**Band gaps across crystals of four elements**

We calculate the band gaps of 8 crystals of four elements with HSE03 in VASP 6.6.1 and collect the values in the table below. The calculations start from structures already relaxed with PBE. Unlike the other columns, the mean atomic mass follows directly from the formula.

```
crystal            mean atomic mass (u)  band gap (eV)
AlGaIn2O6 (R3)                       42           3.33
HfTi2Pb3O9 (Pmm2)                    69           3.22
BaMoGeO6 (P312)                      45           2.70
AlInSbAs (Pmm2)                      85           0.57
YScAl2N4 (Pmm2)                      30           1.65
Zn4Te2SeS (P3m1)                     78           1.11
Al3Ga3As5P (P3m1)                    58           1.36
GaInAsP (Pm)                         73           0.77
```

AlInSbAs shows the smallest band gap, 0.57 eV, and AlGaIn2O6 the largest, 3.33 eV. A higher mean atomic mass tends to go with a smaller band gap. Compare HfTi2Pb3O9 with YScAl2N4: HfTi2Pb3O9 has the higher mean atomic mass (69 u versus 30 u) but the larger band gap (3.22 eV versus 1.65 eV).